**Calculated density and volume per atom of elemental crystals**

Each of the 13 elemental crystals below appears with its density and volume per atom, computed with r2SCAN+D4 in VASP.

| crystal | density (g/cm³) | volume per atom (Å³) |
|---|---|---|
| Cd (R-3m) | 8.7 | 21.50 |
| Sn (diamond) | 5.6 | 35.03 |
| Sn (bcc) | 7.5 | 26.44 |
| I (bcc) | 6.0 | 35.32 |
| Ni (bcc) | 9.3 | 10.51 |
| Au (hcp) | 18.8 | 17.40 |
| P (R-3m) | 3.3 | 15.74 |
| Al (hcp) | 2.8 | 15.87 |
| Be (fcc) | 1.9 | 7.85 |
| Hf (fcc) | 13.4 | 22.13 |
| Sb (I4/mmm) | 7.4 | 27.28 |
| Re (hcp) | 21.1 | 14.63 |
| Si (I4_1/amd) | 3.1 | 15.04 |

In this set of crystals, the volume per atom does not follow the density in any clear way. Dividing the mean atomic mass in u by the volume per atom in Å³ and multiplying by 1.6605 yields the density in g/cm³.